Survey of densities of states near the Fermi level in crystals that contain nickel

For 7 crystals that contain nickel, the densities of states near the Fermi level were calculated with LDA in CP2K 2026.2. The results follow. The crystal structures were relaxed beforehand with PBE. Unlike the other columns, the mean atomic mass requires no calculation, only the formula.

```
crystal,structure,DOS within 0.2 eV of the Fermi level (states/eV per atom),mean atomic mass (u)
Ni2Cu3Ag3,P-6m2,0.509,79.0
NiGe,P2_13,0.448,65.7
AlNi,P2_13,0.313,42.8
YAlNi4,P-6m2,0.697,58.4
CoNiGe2,Pmc2_1,0.386,65.7
CoNiB2,Amm2,0.531,34.8
Ni2CuSn,Cmcm,0.571,74.9
```

Of all entries, YAlNi4 has the highest density of states near the Fermi level, at 0.697 states/eV per atom. AlNi has the lowest, at 0.313 states/eV per atom. No clear relation between density of states near the Fermi level and mean atomic mass is apparent in this table.